None of the values in this table are measured. The minimum direct gap and volume per atom of these 14 crystals of three elements come from PBEsol calculations carried out in VASP.

```
crystal	structure	minimum direct gap (eV)	volume per atom (Å³)
Al3GaO6	R3	4.862	8.8
CsPbCl3	Amm2	2.070	34.4
In3BP4	P-43m	0.953	21.2
SrPbO2	Pma2	1.143	17.4
Al2Si2O7	C2/c	5.102	10.6
KZnSb	P-6m2	0.616	30.9
AlB5N6	R3	5.417	6.6
ScInN2	Pm	1.543	11.9
MgAl2S4	spinel	2.464	18.7
Mg3Sn2O7	Cmc2_1	2.543	11.1
Lu2ZnO4	I4/mmm	2.761	11.9
LiNO3	R3m	2.439	11.1
Cd3TeO6	P2_1/c	0.598	12.6
B5As4P	R3m	2.506	13.2
```

As a rule, the crystals with a larger minimum direct gap have a smaller volume per atom, though the rule is not strict. The tendency does not hold everywhere. Take CsPbCl3 and Cd3TeO6: CsPbCl3 has the larger minimum direct gap, 2.070 eV against 0.598 eV, but its volume per atom of 34.4 Å³ is larger than the 12.6 Å³ of Cd3TeO6. Look also at MgAl2S4 and ScInN2. The minimum direct gap is larger for MgAl2S4, with 2.464 eV against 1.543 eV for ScInN2. The volume per atom of MgAl2S4, however, is larger: 18.7 Å³ for MgAl2S4 against 11.9 Å³ for ScInN2. Averaged over the 7 crystals that contain oxygen, the volume per atom is 11.9 Å³, compared with 19.6 Å³ for the remaining ones. Of all the crystals listed, CsPbCl3 has the largest volume per atom (34.4 Å³) and AlB5N6 the smallest (6.6 Å³).